## Table of mean nearest-neighbour distance and formation energy, crystals that contain selenium

This entry records calculated mean nearest-neighbour distance and formation energy for 8 crystals that contain selenium. All values were obtained with r2SCAN as implemented in VASP 6.6.1.

| crystal | structure | mean nearest-neighbour distance (Å) | formation energy (eV/atom) |
|---|---|---|---|
| TiSeS | Pc | 2.312 | -1.1472 |
| In3AgSe2N2 | P-4m2 | 2.352 | -0.2244 |
| Zr2Hf2SeS7 | Cm | 2.557 | -1.7794 |
| VTl3Se4 | I-43m | 2.624 | -0.6596 |
| GeSnSb4Se8 | P2/m | 2.636 | -0.0600 |
| Sr3SeO2 | P-3m1 | 2.719 | -2.6488 |
| InTlSe2 | I4/mcm | 2.831 | -0.6735 |
| Tl3BiSe3 | R3m | 2.878 | -0.4298 |

For these crystals, knowing the formation energy gives little indication of the mean nearest-neighbour distance. The highest formation energy in the table belongs to GeSnSb4Se8, at -0.0600 eV/atom. The lowest belongs to Sr3SeO2, at -2.6488 eV/atom.